**Films with (001) faces: mean nearest-neighbour distance and work function**

PBEsol calculations in VASP gave the mean nearest-neighbour distance and work function listed here for 11 films with (001) faces.

```
crystal        crystal structure                     film  mean nearest-neighbour distance (Å)  work function (eV)
Sm2Y(001)                      –   8 Å, Sm at the surface                               3.5152                2.84
CeTe(001)              rock salt                   12.5 Å                               3.0857                3.12
Sn(001)                        –   9 Å, Sn at the surface                               2.9635                4.04
Ta3In(001)                     –  13 Å, In at the surface                               2.8295                3.76
NbPt2(001)                  Immm                   16.9 Å                               2.7715                5.33
W2Mo(001)                   Fmmm                    6.7 Å                               2.6638                4.96
NbGe2(001)                I4/mmm                    8.5 Å                               2.6323                4.19
HfTa2Si6(001)               C222                    6.6 Å                               2.5782                4.19
Pd(001)                    Fd-3m                    4.8 Å                               2.5612                5.01
Ni2Ru3(001)                    –   9 Å, Ni at the surface                               2.5279                4.80
MoSi2(001)                I4/mmm                    7.8 Å                               2.5237                4.50
```

The mean nearest-neighbour distance ranges from 2.5237 Å for MoSi2(001) to 3.5152 Å for Sm2Y(001). In most pairs of crystals, the one with the larger work function has the smaller mean nearest-neighbour distance. Compare NbPt2(001) and MoSi2(001): the work function is 5.33 eV against 4.50 eV, so larger for NbPt2(001), but the mean nearest-neighbour distance of NbPt2(001), 2.7715 Å, is larger than the 2.5237 Å of MoSi2(001).